## Computed maximum gap near the Fermi level and maximum atomic spin moment of point defects in crystals that contain oxygen

Scope: 11 point defects in crystals that contain oxygen. Quantities: maximum gap near the Fermi level and maximum atomic spin moment. All were calculated with HSE06 in VASP. Structures were not relaxed in these runs. They had been relaxed earlier with PBE.

```
crystal    crystal structure                                      defect  max. gap near the Fermi level (eV)  max. spin moment of an atom (μB)
YFe3B4O12                R32                                     8.33% N                               1.814                             4.292
BiFeO3                   R3c                  La-doped, cell of 30 atoms                               2.540                             4.166
ZnRh2O4               spinel         Rh-on-Zn antisite, cell of 56 atoms                               2.434                             2.154
Zr2SiGeO8                I-4                  Ta-doped, cell of 24 atoms                               3.443                             0.773
ZrHfSi2O8                I-4  Si vacancy (site 1 of 2), cell of 23 atoms                               3.217                             0.694
HfSn3O8                 Pmmm  Sn vacancy (site 3 of 3), cell of 23 atoms                               0.705                             0.577
SrGePbO4          P2_12_12_1                   N-doped, cell of 28 atoms                               1.744                             0.572
GeSnP4O14                 P1                                      25% Si                               4.881                             0.399
NaLiCl2O8               Amm2                  Te-doped, cell of 24 atoms                               3.966                             0.270
LiCuO                   C2/m  Cu vacancy (5-fold site), cell of 23 atoms                               1.940                             0.243
CaCu2O2             I4_1/amd                                     12.5% N                               1.341                             0.200
```

The maximum atomic spin moment of YFe3B4O12 with 8.33% N is the largest in the set (4.292 μB). The maximum atomic spin moment of CaCu2O2 with 12.5% N is the smallest (0.200 μB). There is no clear trend between the maximum gap near the Fermi level and the maximum atomic spin moment here.